Here we have 7 point defects in crystals that contain bromine, and for each one the maximum shift of a host atom, defect formation energy, gap between filled and empty levels and outward shift of the neighbours were calculated with PBE, using VASP.

| crystal | crystal structure | defect | max. shift of a host atom (Å) | defect formation energy (eV) | gap between filled and empty levels (eV) | mean outward shift of neighbours (Å) |
|---|---|---|---|---|---|---|
| CsRbTeBr6 | F-43m | Te vacancy, cell of 35 atoms | 3.16 | 3.76 | 0.681 | −0.36 |
| Na2Ag2BrCl3 | Pmm2 | Cl-on-Br antisite, +2.4% biaxial strain in the (001) plane, cell of 32 atoms | 0.10 | −0.29 | 2.158 | −0.07 |
| Ti2BrN2Cl | – | Cl-on-Br antisite, sheet, cell of 24 atoms | 0.04 | −0.42 | 0.584 | −0.01 |
| Li2BrCl | R-3m | Br-on-Cl antisite, cell of 28 atoms | 0.08 | 0.45 | 5.085 | 0.08 |
| NaBr | R-3m | Na vacancy, +1.5% biaxial strain in the (111) plane, cell of 31 atoms | 0.10 | 0.98 | 0.000 | 0.10 |
| Mg2SnBr6 | – | Sn-on-Mg antisite, sheet, cell of 27 atoms | 0.55 | 2.26 | 2.740 | 0.27 |
| CsAuBr3 | I4/mmm | Au vacancy (4-fold site), cell of 29 atoms | 0.59 | 1.16 | 0.043 | 0.44 |

If you run down the column, the Te vacancy in CsRbTeBr6 has the highest defect formation energy at 3.76 eV, and the Cl-on-Br antisite in Ti2BrN2Cl has the lowest at −0.42 eV. There is a tendency here: where the maximum shift of a host atom is larger, the defect formation energy is usually higher too.

An exception is the Cl-on-Br antisite in Na2Ag2BrCl3: its maximum shift of a host atom is larger than that of the Br-on-Cl antisite in Li2BrCl (0.10 Å against 0.08 Å), yet its defect formation energy is lower (−0.29 eV against 0.45 eV). Of the crystals here, 3 contain chlorine. Their mean defect formation energy is −0.09 eV, against 2.04 eV for the others. We treat the defects as neutral, and the energies refer to exchanging atoms with the pure elements.